For 12 crystals of space group Pnma that contain platinum, the mean nearest-neighbour distance, lattice parameter c and lattice parameter b listed in the table are results of calculations carried out with Quantum ESPRESSO 7.5 at the PBEsol level.

<table>
<tr><th>crystal</th><th>mean nearest-neighbour distance (Å)</th><th>c (Å)</th><th>b (Å)</th></tr>
<tr><td>YPt</td><td>2.8514</td><td>5.500</td><td>4.48</td></tr>
<tr><td>ZrPtSi</td><td>2.5606</td><td>7.530</td><td>3.88</td></tr>
<tr><td>HfPtSi</td><td>2.5538</td><td>7.504</td><td>3.87</td></tr>
<tr><td>AlPt</td><td>2.5333</td><td>5.435</td><td>4.11</td></tr>
<tr><td>PtGe</td><td>2.4861</td><td>6.087</td><td>3.70</td></tr>
<tr><td>NbPtSi</td><td>2.4752</td><td>7.350</td><td>3.81</td></tr>
<tr><td>TaPtSi</td><td>2.4630</td><td>7.361</td><td>3.80</td></tr>
<tr><td>TiPtSi</td><td>2.4613</td><td>7.323</td><td>3.78</td></tr>
<tr><td>Pt2Ge</td><td>2.4502</td><td>8.040</td><td>3.39</td></tr>
<tr><td>PtSi</td><td>2.4211</td><td>5.911</td><td>3.61</td></tr>
<tr><td>VPtSi</td><td>2.3907</td><td>7.193</td><td>3.81</td></tr>
<tr><td>Pt2Si</td><td>2.3585</td><td>7.401</td><td>3.64</td></tr>
</table>

At one end of the range of mean nearest-neighbour distances stands YPt with 2.8514 Å, at the other Pt2Si with 2.3585 Å. The data suggest that the mean nearest-neighbour distance is generally larger in crystals whose lattice parameter b is larger.

One pair that goes against it is VPtSi and PtGe. Although VPtSi has the larger lattice parameter b, 3.81 Å compared with 3.70 Å, its mean nearest-neighbour distance of 2.3907 Å is smaller than the 2.4861 Å of PtGe. In the sequence VPtSi 2.3907 Å, NbPtSi 2.4752 Å, TaPtSi 2.4630 Å, which differs only in one element taken from successive rows of a group, the mean nearest-neighbour distance goes up at some steps and down at others.